### Computed Poisson's ratio, elastic constant C33, Debye temperature and density of crystals of space group P-6m2 that contain oxygen

Listed below are 17 crystals of space group P-6m2 that contain oxygen with their Poisson's ratio, elastic constant C33, Debye temperature and density, all calculated with SevenNet-0 in SevenNet 0.13.0.

| crystal | Poisson's ratio | C33 (GPa) | elastic Debye temperature (K) | density (g/cm³) |
|---|---|---|---|---|
| Ti4TeO3 | 0.42 | 245 | 303.79 | 6.091 |
| La2ScFeO6 | 0.35 | 199 | 394.27 | 5.265 |
| Ta2CO | 0.39 | 491 | 288.89 | 14.349 |
| ZnCd2O3 | 0.40 | 151 | 270.92 | 6.335 |
| TaInO2 | 0.41 | 236 | 213.88 | 8.999 |
| Y2ScAlO6 | 0.32 | 235 | 548.05 | 4.415 |
| La2ScGaO6 | 0.35 | 198 | 399.14 | 5.459 |
| ScAlBi2O6 | 0.38 | 217 | 333.34 | 6.922 |
| Sc2AlInO6 | 0.33 | 246 | 557.59 | 4.516 |
| Ca2ZnO3 | 0.34 | 176 | 403.86 | 3.537 |
| LuSc2AlO6 | 0.32 | 276 | 518.20 | 5.309 |
| ScAlIn2O6 | 0.33 | 254 | 495.20 | 5.375 |
| AlGaIn2O6 | 0.32 | 263 | 502.02 | 6.036 |
| RbHgCO3F | 0.36 | 66 | 219.36 | 5.443 |
| Sc2GaInO6 | 0.33 | 217 | 505.39 | 4.963 |
| YSc2AlO6 | 0.34 | 247 | 522.06 | 3.992 |
| RbCaCO3F | 0.30 | 93 | 362.16 | 3.100 |

In general, a higher Poisson's ratio goes with a lower Debye temperature in this table. Consider YSc2AlO6 and RbCaCO3F. Although the Poisson's ratio of YSc2AlO6 is higher (0.34 against 0.30), its Debye temperature is higher: 522.06 K against 362.16 K.